# Computed mean nearest-neighbour distance, density of states near the Fermi level and lattice parameter c for crystals of space group Pmn2_1 that contain carbon

Below, 12 crystals of space group Pmn2_1 that contain carbon with their mean nearest-neighbour distance, density of states near the Fermi level and lattice parameter c, each value calculated at the PBEsol level in the unnamed code.

| crystal | mean nearest-neighbour distance (Å) | DOS within 0.2 eV of the Fermi level (states/eV per atom) | c (Å) |
|---|---|---|---|
| FeRuCS | 2.11 | 0.69 | 5.438 |
| FeSbTeC | 2.14 | 0.66 | 5.690 |
| MnCoCS | 1.98 | 0.60 | 4.389 |
| FeCoTeC | 1.96 | 0.58 | 4.892 |
| MnCoTeC | 2.07 | 0.56 | 5.430 |
| WMoC | 2.10 | 0.53 | 4.684 |
| VWC | 2.03 | 0.51 | 4.580 |
| MnCoSeC | 2.01 | 0.47 | 5.023 |
| Hf2SiC | 2.35 | 0.45 | 5.454 |
| NbWC | 2.12 | 0.44 | 4.777 |
| GePb2C | 2.40 | 0.15 | 5.811 |
| Si2GeC | 2.01 | 0.13 | 4.864 |

Lattice parameter c ranges from 4.389 Å for MnCoCS to 5.811 Å for GePb2C. Lattice parameter c tends to follow mean nearest-neighbour distance: the entries with a larger mean nearest-neighbour distance mostly show a larger lattice parameter c.

VWC and FeCoTeC do not fit the tendency. The mean nearest-neighbour distance of VWC is larger (2.03 Å against 1.96 Å), while its lattice parameter c is smaller (4.580 Å against 4.892 Å). Splitting the table, the 3 crystals that contain tungsten average 4.680 Å in lattice parameter c, against 5.221 Å for all others.